## Calculated mean nearest-neighbour distance, elastic constant C44 and bulk modulus of crystals of space group P4mm

Below are the mean nearest-neighbour distance, elastic constant C44 and bulk modulus of 11 crystals of space group P4mm. These were computed, not measured. We used PET-OMat-S as run in UPET. The results did not tell us which crystals can be made. Some of them exist only on paper.

```
crystal,mean nearest-neighbour distance (Å),C44 (GPa),bulk modulus (GPa)
Na2Zn2SeC,2.47,3.5,42.49
RbTi2PC,2.38,4.6,48.45
Ti5Al10Mo,2.75,92.3,111.99
MnFe7CoNi5,2.50,119.6,141.25
Mn4CoNi2Pt,2.53,102.0,159.75
TiCoCuRu,2.54,80.0,170.53
TaMoSi3Ge,2.65,159.3,177.77
PtIrSiGe,2.49,86.9,183.12
W2Mo2Si7Ge,2.61,160.9,201.62
TaAlCoPt,2.56,123.8,205.29
HfNb2WN2,2.18,55.6,226.21
```

Of all the crystals, W2Mo2Si7Ge reached the highest elastic constant C44: 160.9 GPa. Na2Zn2SeC had the lowest elastic constant C44: 3.5 GPa. Mean nearest-neighbour distance and elastic constant C44 tended to rise together. A larger mean nearest-neighbour distance usually came with a higher elastic constant C44. Ti5Al10Mo went against this. Its mean nearest-neighbour distance was larger than that of TaAlCoPt (2.75 Å against 2.56 Å). Yet its elastic constant C44 was lower: 92.3 GPa against 123.8 GPa. Na2Zn2SeC and HfNb2WN2 also broke the trend. The mean nearest-neighbour distance of Na2Zn2SeC was 2.47 Å, and that of HfNb2WN2 was 2.18 Å. So Na2Zn2SeC had the larger mean nearest-neighbour distance. Even so, its elastic constant C44 of 3.5 GPa was lower than the 55.6 GPa of HfNb2WN2.